**Computed minimum direct gap, effective electron mass and effective hole mass for crystals of three elements**

I computed the minimum direct gap, effective electron mass and effective hole mass for 9 crystals of three elements with PBEsol, using PySCF, and collect the results in the following table. I took the crystal structures from earlier relaxations with PBE.

```
crystal	minimum direct gap (eV)	electron mass (mₑ)	hole mass (mₑ)
Pb2SeS (R3m)	1.4	0.407	0.5
ZnSiN2 (P3m1)	0.8	0.256	0.6
K2AgBi (Cmcm)	0.9	0.164	1.3
La2Se2S (P-6m2)	1.3	0.676	0.4
InP2N3 (Cm)	0.5	0.269	0.6
BaCd2P2 (P-3m1)	0.5	0.063	0.1
CsNbO3 (R3m)	3.7	1.515	2.3
OsSbP (Pmn2_1)	0.9	0.657	0.9
B4PN3 (P-43m)	1.6	0.387	0.4
```

Crystals with a larger minimum direct gap mostly have a larger effective electron mass as well. One counterexample is K2AgBi compared with InP2N3. Its minimum direct gap is larger (0.9 eV versus 0.5 eV), while its effective electron mass is smaller (0.164 mₑ versus 0.269 mₑ).